The electron affinity and band gap of 13 films with (11-20) faces are listed in the table below. All values were calculated at the HSE06@PBE level with GPAW 26.7.0. Prior to these calculations, all structures were relaxed at the PBEsol level.

```
crystal	crystal structure	film	electron affinity (eV)	band gap (eV)
GaAlSb2(11-20)	P3m1	6.5 Å	4.36	0.9
AlGaAsP(11-20)	–	8 Å, P at the surface	3.96	1.8
ZnHgS2(11-20)	P3m1	5.9 Å	3.85	2.8
CaMg2Bi2(11-20)	P-3m1	7.1 Å	3.56	0.9
Si3Ge(11-20)	R3m	11.6 Å, H-capped	3.37	1.5
AlGaInAs3(11-20)	P3m1	4.1 Å	3.37	2.3
NaInSe2(11-20)	R-3m	4.0 Å	3.14	3.0
Cd2PI(11-20)	P3m1	4.3 Å	3.12	3.0
Zn2PI(11-20)	P3m1	8.1 Å	3.11	2.8
CaCdF4(11-20)	R-3m	7.6 Å	2.56	6.1
Cs2NaBr3(11-20)	P-3m1	7.1 Å	1.44	4.7
Y2O3(11-20)	P-3m1	7.3 Å	1.34	4.2
Na2HCl(11-20)	R-3m	7.4 Å	1.31	4.3
```

The mean band gap amounts to 1.7 eV for the 3 crystals that contain gallium and to 3.3 eV for the others. In most cases, the electron affinity is smaller where the band gap is larger.

Contrary to this tendency, ZnHgS2(11-20) has a larger band gap than Si3Ge(11-20) (2.8 eV against 1.5 eV), while its electron affinity is larger (3.85 eV against 3.37 eV). The trend is not followed by AlGaAsP(11-20) and CaMg2Bi2(11-20) either. With 1.8 eV, AlGaAsP(11-20) has the larger band gap of the two (compared with 0.9 eV for CaMg2Bi2(11-20)), but its electron affinity of 3.96 eV is larger than that of CaMg2Bi2(11-20), 3.56 eV.